### Computed outward shift of the neighbours, defect formation energy and maximum shift of a host atom for silicon vacancies

We calculated the outward shift of the neighbours, defect formation energy and maximum shift of a host atom of 8 silicon vacancies. The method was PBEsol. The calculations ran in VASP.

| crystal | crystal structure | defect | mean outward shift of neighbours (Å) | defect formation energy (eV) | max. shift of a host atom (Å) |
|---|---|---|---|---|---|
| Ti3TaSi8 | Cm | Si vacancy (site 1 of 6), cell of 23 atoms | 0.0 | 0.6 | 0.29 |
| Si8GeSn3 | P31m | Si vacancy (next to 1 Ge and 3 Sn), cell of 35 atoms | -0.4 | 0.8 | 0.41 |
| Hf3Si2 | P4/mbm | Si vacancy, cell of 29 atoms | 0.0 | 1.5 | 0.03 |
| FePdSi4 | R-3m | Si vacancy (7-fold site), cell of 23 atoms | 0.0 | 1.5 | 0.22 |
| SiSn | R3m | Si vacancy (site 2 of 5), cell of 29 atoms | -0.4 | 1.9 | 1.74 |
| Si3Ge | Pm | Si vacancy (site 9 of 9), cell of 23 atoms | -0.1 | 2.9 | 0.44 |
| YIr2Si2 | P4/nmm | Si vacancy (5-fold site), cell of 29 atoms | -0.2 | 4.1 | 0.59 |
| Si3GeO8 | Pmmm | Si vacancy (site 3 of 3), cell of 35 atoms | 0.1 | 14.3 | 0.16 |

The largest maximum shift of a host atom in the table belongs to the Si vacancy in SiSn, at 1.74 Å. The smallest belongs to the Si vacancy in Hf3Si2, at 0.03 Å. The maximum shift of a host atom and the outward shift of the neighbours tend to move in opposite directions. There may be exceptions. An exception is the Si vacancy in YIr2Si2. Its maximum shift of a host atom of 0.59 Å is larger than the 0.41 Å of the Si vacancy in Si8GeSn3. Its outward shift of the neighbours of -0.2 Å is larger than the -0.4 Å of the Si vacancy in Si8GeSn3. Each defect is neutral. Its energy assumes that atoms are exchanged with the pure elements.